**Formation energy and Fermi velocity of crystals that contain germanium**

The table lists the formation energy and Fermi velocity of 11 crystals that contain germanium, all calculated with PBEsol in GPAW.

\begin{tabular}{lrr}
\hline
crystal & formation energy (eV/atom) & mean Fermi velocity (×10⁵ m/s) \\
\hline
TaGe2Pb (P-4m2) & 0.7087 & 4.756 \\
CoGe (zinc blende) & 0.5351 & 5.022 \\
Si2GeC (Pmm2) & 0.3756 & 5.218 \\
GePb (NiAs type) & 0.2727 & 10.452 \\
InGe (I-4m2) & 0.1573 & 10.446 \\
VGe2Sb (R3m) & 0.1565 & 2.509 \\
GeSb (rock salt) & 0.0964 & 14.304 \\
Co2PdGe (Heusler) & -0.0532 & 2.684 \\
TiVGe2 (Imm2) & -0.3621 & 3.555 \\
TiGe2 (Immm) & -0.3748 & 5.627 \\
Ca2CuGe (Amm2) & -0.3905 & 3.736 \\
\hline
\end{tabular}

At 14.304 ×10⁵ m/s, the Fermi velocity of GeSb is the highest in the table. At the other end stands VGe2Sb, whose Fermi velocity of 2.509 ×10⁵ m/s is the lowest. The formation energy does not follow the Fermi velocity in any clear way here.